### Formation energy, elastic constant C11, elastic constant C13 and Young's modulus across crystals of three elements, as calculated

The table below lists the formation energy, elastic constant C11, elastic constant C13 and Young's modulus of 12 crystals of three elements, all calculated with r2SCAN+D3(BJ)-ATM in the unnamed code.

| crystal | structure | formation energy (eV/atom) | C11 (GPa) | C13 (GPa) | Young's modulus (GPa) |
|---|---|---|---|---|---|
| TiSiO4 | P-42_1m | −3.0558 | 363.1 | 184.4 | 398 |
| TaNbN2 | P-6m2 | −1.3287 | 664.2 | 172.7 | 564 |
| SnSiO4 | P-42_1m | −2.3047 | 330.2 | 171.1 | 359 |
| ZrSiO4 | P-42_1m | −3.1413 | 321.4 | 163.3 | 286 |
| ScInO3 | R3c | −2.8485 | 312.6 | 124.0 | 202 |
| ScInN2 | P3m1 | −1.0338 | 234.2 | 111.3 | 134 |
| LiAuO | I4/mmm | −1.0883 | 137.6 | 52.3 | 72 |
| Mg2SeS | P-4m2 | −1.5774 | 88.7 | 49.2 | 51 |
| Al3AsP2 | P3m1 | −0.6844 | 163.1 | 44.4 | 125 |
| In2SbP | P-4m2 | −0.2341 | 99.3 | 43.6 | 70 |
| In2SeS | P3m1 | −0.7045 | 74.8 | 11.4 | 39 |
| In2TeS | P3m1 | −0.5560 | 64.8 | 11.1 | 35 |

Across the table, elastic constants C13 run from 11.1 GPa for In2TeS to 184.4 GPa for TiSiO4. Crystals with a higher Young's modulus tend to have a higher elastic constant C13 as well. TaNbN2 and TiSiO4 do not fit the pattern. The Young's modulus of TaNbN2, 564 GPa, is higher than that of TiSiO4, 398 GPa, but its elastic constant C13 is lower: 172.7 GPa versus 184.4 GPa. Averaged over the 3 crystals that contain silicon, the elastic constant C13 comes to 172.9 GPa. For the others it is 68.9 GPa.